Crystals of space group P6_3/mmc, density, elastic constant C12 and elastic constant C11

Data: density, elastic constant C12 and elastic constant C11 of 12 crystals of space group P6_3/mmc, each value calculated in UPET with PET-MAD-S 1.6.

| crystal | density (g/cm³) | C12 (GPa) | C11 (GPa) |
|---|---|---|---|
| RuWN2 | 13.0 | 252 | 406.8 |
| InPd2 | 10.8 | 134 | 191.8 |
| Hf4SiC3 | 11.5 | 104 | 344.8 |
| CuAgSi | 7.6 | 98 | 169.1 |
| CdCuSi | 6.6 | 95 | 145.8 |
| MgCuSb | 5.7 | 92 | 136.1 |
| Ta2CS | 12.3 | 91 | 303.9 |
| NaCuAs | 4.4 | 85 | 114.7 |
| Ti3AlB2 | 3.9 | 77 | 197.0 |
| LiCuF2 | 4.8 | 51 | 123.3 |
| NaAgAs | 6.0 | 39 | 118.7 |
| Li2MgSn | 3.0 | 30 | 90.1 |

Highest value of density: RuWN2, 13.0 g/cm³. Lowest value: Li2MgSn, 3.0 g/cm³. A higher density generally goes with a higher elastic constant C12. An exception: Ta2CS, with a higher density than CuAgSi (12.3 g/cm³ against 7.6 g/cm³), has an elastic constant C12 of 91 GPa, which is lower than the 98 GPa of CuAgSi.